For 10 crystals that contain mercury, we calculate the mean nearest-neighbour distance, formation energy and density with PBE, running the calculations in the unnamed plane-wave code, and collect the results in the table below. The mean atomic mass does not come from the calculations. It follows directly from the chemical formula.

```
crystal,structure,mean nearest-neighbour distance (Å),formation energy (eV/atom),density (g/cm³),mean atomic mass (u)
GaNi5Hg4,P4/m,2.591,0.080,12.85,117
Hg5PbS6,Pm,2.606,-0.177,6.90,117
CdHg3Te4,P-43m,2.873,-0.240,6.93,153
NaHg2,P6/mmm,3.104,-0.243,9.10,141
CdHg5Se6,Pm,2.702,-0.282,7.21,132
CdHg2S3,Cmc2_1,2.575,-0.317,6.34,102
ZnCdHgTe3,Imm2,2.781,-0.352,6.19,127
Zn4HgSnS6,P-3m1,2.578,-0.384,5.72,64
HgCdSe2,Pmn2_1,2.691,-0.415,6.47,118
ZnCd2HgSe4,Pc,2.583,-0.531,5.92,101
```

The formation energy ranges from -0.531 eV/atom for ZnCd2HgSe4 up to 0.080 eV/atom for GaNi5Hg4. Crystals with a higher density mostly have a higher formation energy as well. Compare NaHg2 with Hg5PbS6. The density is higher for NaHg2, 9.10 g/cm³ against 6.90 g/cm³, and still the formation energy of NaHg2 is lower: -0.243 eV/atom against -0.177 eV/atom.